### Crystals that contain oxygen: band gap and density

The 7 crystals that contain oxygen in this table are compared by band gap and density. The calculations used PBE and were run in Quantum ESPRESSO.

```
crystal        structure  band gap (eV)  density (g/cm³)
NiCO3               R-3c            0.9              4.3
HfO2              P3_121            4.4              4.6
Sr2InAgO4         P4/mmm            1.1              5.3
Sr4Zr2SnPbO12       P4/m            1.8              6.1
Cu3AgO2             Cmce            0.6              6.2
GeO2                Pa-3            0.8              6.4
HgSb2O6            P-31m            0.5              7.2
```

Of the crystals listed, HgSb2O6 has the highest density, 7.2 g/cm³, and NiCO3 has the lowest, 4.3 g/cm³. As a rule, a higher density goes with a smaller band gap, though not in every case. The tendency does not hold for Sr4Zr2SnPbO12 and NiCO3. The density of Sr4Zr2SnPbO12, 6.1 g/cm³, is higher than that of NiCO3, 4.3 g/cm³, but its band gap, 1.8 eV, is larger than the 0.9 eV of NiCO3.